## Crystals that contain indium and their minimum optical phonon frequency, maximum zone-centre phonon frequency without LO shift, mean nearest-neighbour distance and band gap

So far, 8 crystals that contain indium have been calculated with r2SCAN in VASP, and their minimum optical phonon frequency, maximum zone-centre phonon frequency without LO shift, mean nearest-neighbour distance and band gap are listed in the table.

```
crystal                min. optical phonon at Γ (cm⁻¹)  max. phonon at Γ, no LO shift (cm⁻¹)  mean nearest-neighbour distance (Å)  band gap (eV)
SrIn2As2 (P6_3/mmc)                              32.51                                   208                                2.810           0.00
InNiSn (half-Heusler)                           140.08                                   179                                2.671           0.00
AlIn3SbAs3 (P3m1)                                33.56                                   314                                2.630           0.00
GaIn3SbAs3 (Pmm2)                                44.43                                   235                                2.619           0.00
GaInS3 (R3c)                                     66.77                                   356                                2.414           0.82
YIn3N4 (R-3m)                                    85.84                                   587                                2.358           1.10
YIn4N5 (C2/m)                                   114.52                                   578                                2.306           0.84
Y2AlInN4 (P2/m)                                 -90.30                                   642                                2.256           1.92
```

Where the maximum zone-centre phonon frequency without LO shift is higher, the band gap is usually larger too. For the rest of the table the mean band gap is 0.16 eV, whereas the 3 crystals that contain yttrium average 1.29 eV.

In the phonon table, negative frequencies stand for imaginary ones. Where they appear, the structure is not stable in this form.